# Computed values for point defects in crystals that contain molybdenum: density of states near the Fermi level, maximum shift of a host atom and outward shift of the neighbours

What follows is a table of 9 point defects in crystals that contain molybdenum. The density of states near the Fermi level, maximum shift of a host atom and outward shift of the neighbours given for each were calculated in VASP 6.6.1 with PBE.

<table>
<tr><th>crystal</th><th>crystal structure</th><th>defect</th><th>DOS within 0.4 eV of the Fermi level (states/eV per atom)</th><th>max. shift of a host atom (Å)</th><th>mean outward shift of neighbours (Å)</th></tr>
<tr><td>MoN</td><td>P6_3mc</td><td>N vacancy (site 2 of 2), cell of 31 atoms</td><td>0.448</td><td>0.094</td><td>0.03</td></tr>
<tr><td>CrWMo2N4</td><td>P-3m1</td><td>N vacancy (next to 3 Cr and 3 Mo), cell of 31 atoms</td><td>0.491</td><td>0.073</td><td>0.03</td></tr>
<tr><td>TaAl6Cu2Mo2</td><td>Cm</td><td>Al vacancy (next to 6 Al, 2 Cu, 3 Mo and 1 Ta), cell of 32 atoms</td><td>0.510</td><td>0.427</td><td>-0.06</td></tr>
<tr><td>WMoSi4</td><td>P4/mmm</td><td>Mo vacancy, cell of 23 atoms</td><td>0.187</td><td>0.048</td><td>-0.04</td></tr>
<tr><td>NbMoN2</td><td>P-6m2</td><td>Nb-on-Mo antisite, cell of 36 atoms</td><td>0.426</td><td>0.011</td><td>0.01</td></tr>
<tr><td>W3Mo5</td><td>Pmmm</td><td>W vacancy (next to 6 Mo and 2 W), cell of 31 atoms</td><td>0.601</td><td>0.034</td><td>-0.02</td></tr>
<tr><td>W3MoN4</td><td>Cm</td><td>N vacancy (next to 6 W), cell of 23 atoms</td><td>0.448</td><td>0.043</td><td>-0.03</td></tr>
<tr><td>AlMo3</td><td>Pm-3n</td><td>Mo vacancy, cell of 31 atoms</td><td>0.577</td><td>0.075</td><td>-0.01</td></tr>
<tr><td>Al5CuWMo</td><td>P4/mmm</td><td>Mo-on-Cu antisite, cell of 32 atoms</td><td>0.368</td><td>0.061</td><td>0.02</td></tr>
</table>

One looks in vain here for a clear link between the maximum shift of a host atom and the density of states near the Fermi level. The density of states near the Fermi level spans a range from 0.187 states/eV per atom for the Mo vacancy in WMoSi4 up to 0.601 states/eV per atom for the W vacancy in W3Mo5.